### Table of minimum optical phonon frequency, density and band gap, crystals that contain sulfur

The table lists the minimum optical phonon frequency, density and band gap of 19 crystals that contain sulfur. All values were calculated with rVV10 in the unnamed plane-wave code.

\begin{tabular}{lrrrr}
\hline
crystal & structure & min. optical phonon at Γ (cm⁻¹) & density (g/cm³) & band gap (eV) \\
\hline
Ti2CS2 & I4/mmm & 138.02 & 3.2 & 0.00 \\
WTeS & P3m1 & 105.79 & 8.5 & 0.00 \\
Nb3SeS5 & R3 & 92.60 & 4.7 & 0.00 \\
V2Pd3S8 & P-3m1 & 73.52 & 3.8 & 0.82 \\
ZrSeS & P2/m & 62.86 & 4.5 & 0.36 \\
ZrTiS6 & Pm & 41.67 & 3.4 & 0.65 \\
Sb4Te4SeS & P2/m & 40.60 & 5.8 & 0.00 \\
SbTeS2 & P1 & 40.25 & 4.6 & 0.16 \\
AlS & P6\_3/mmc & 27.24 & 2.2 & 1.53 \\
WSnSe2S2 & P-3m1 & 27.20 & 6.4 & 0.00 \\
NbWS4 & P-6m2 & 23.36 & 5.8 & 0.00 \\
ZrHf2Se5S & P3m1 & 18.35 & 6.4 & 0.36 \\
Ge7SnSe7S & Pm & 17.55 & 5.0 & 0.71 \\
Mo4Te5S3 & P3m1 & 16.40 & 6.7 & 0.00 \\
Zr4Te3Se3S2 & P3m1 & 10.47 & 5.3 & 0.00 \\
ZrNbTe2S2 & P-6m2 & -50.32 & 5.7 & 0.00 \\
Hg2SeS & R-3m & -95.06 & 9.0 & 0.00 \\
WMoS6 & Amm2 & -100.84 & 4.3 & 0.00 \\
AsS2 & C2/m & -110.87 & 3.5 & 0.95 \\
\hline
\end{tabular}

The minimum optical phonon frequency spans from -110.87 cm⁻¹ for AsS2 to 138.02 cm⁻¹ for Ti2CS2. Plotted against the minimum optical phonon frequency, the density shows no clear pattern. AlS and WSnSe2S2 nearly match in minimum optical phonon frequency (27.24 cm⁻¹, 27.20 cm⁻¹). In density they are well apart (2.2 g/cm³, 6.4 g/cm³). Negative entries in the table are imaginary frequencies. Such a mode shows that the structure is not stable as given. Calculations like these do not tell whether a crystal can actually be made. Several of the crystals here exist only on paper.